## Comparing formation energy, volume per atom and density in crystals of four elements

The table below collects the formation energy, volume per atom and density for 7 crystals of four elements, computed with r2SCAN in GPAW. Mean atomic mass is different: there is no calculation behind it, just the chemical formula.

| crystal | mean atomic mass (u) | formation energy (eV/atom) | volume per atom (Å³) | density (g/cm³) |
|---|---|---|---|---|
| Ca6Sb3Br2Cl (P31m) | 66.75 | -1.6597 | 35.54 | 3.119 |
| HfMoCN (R3m) | 75.11 | -0.8614 | 11.14 | 11.196 |
| Mg3PtTe2Se2 (Pmmm) | 85.14 | -0.7712 | 22.74 | 6.218 |
| GaIn3Te2Se2 (C2) | 103.42 | -0.4690 | 30.34 | 5.660 |
| NbVSiC (R3m) | 45.99 | -0.4347 | 12.90 | 5.918 |
| HfTiTa2Si8 (Pm) | 67.74 | -0.3961 | 15.08 | 7.459 |
| Ti3Cu5IrW (Amm2) | 83.74 | -0.0856 | 13.75 | 10.115 |

Of all the crystals here, Ca6Sb3Br2Cl gives the largest volume per atom, 35.54 Å³, and HfMoCN the smallest volume per atom, 11.14 Å³. Most of the time, the crystal with the higher density is the one with the smaller volume per atom. Not every pair fits. With 7.459 g/cm³, HfTiTa2Si8 has a higher density than NbVSiC (5.918 g/cm³), and still its volume per atom of 15.08 Å³ is larger than that of NbVSiC, 12.90 Å³. Look at the mean atomic masses, 67.74 u for HfTiTa2Si8 and 45.99 u for NbVSiC. Density is that mass over the volume per atom, so the heavier atoms of HfTiTa2Si8 outweigh its larger volume per atom and make it the denser crystal. So keep in mind that some of these crystals exist only on paper. Calculations of this kind cannot say whether all of them can be made.